**Table of volume per atom and density for crystals of two elements**

With the unnamed code, the volume per atom and density were computed at the r2SCAN level for 7 crystals of two elements, which are collected in the following table. Unlike the other columns, the mean atomic mass is determined by the composition alone and does not come from the calculations.

| crystal | structure | mean atomic mass (u) | volume per atom (Å³) | density (g/cm³) |
|---|---|---|---|---|
| NaRu3 | Cu3Au type | 81.55 | 14.35 | 9.4 |
| Mo2Br | cubic Laves | 90.60 | 18.32 | 8.2 |
| Ge3S | Cu3Au type | 62.49 | 19.02 | 5.5 |
| TiAl3 | Cu3Au type | 32.20 | 15.47 | 3.5 |
| RbZn | CsCl type | 75.42 | 41.30 | 3.0 |
| NaF | NiAs type | 20.99 | 12.17 | 2.9 |
| Al2O | antifluorite | 23.32 | 14.85 | 2.6 |

The density ranges from 2.6 g/cm³ for Al2O to 9.4 g/cm³ for NaRu3. The density and the mean atomic mass largely increase together: the higher the mean atomic mass, the higher the density in most cases.

An exception to this tendency is Mo2Br: its mean atomic mass is higher than that of NaRu3 (90.60 u against 81.55 u), yet its density is lower (8.2 g/cm³ against 9.4 g/cm³). The lower density of Mo2Br compared with NaRu3 is explained by its volume per atom, 18.32 Å³ against 14.35 Å³, which outweighs its heavier atoms.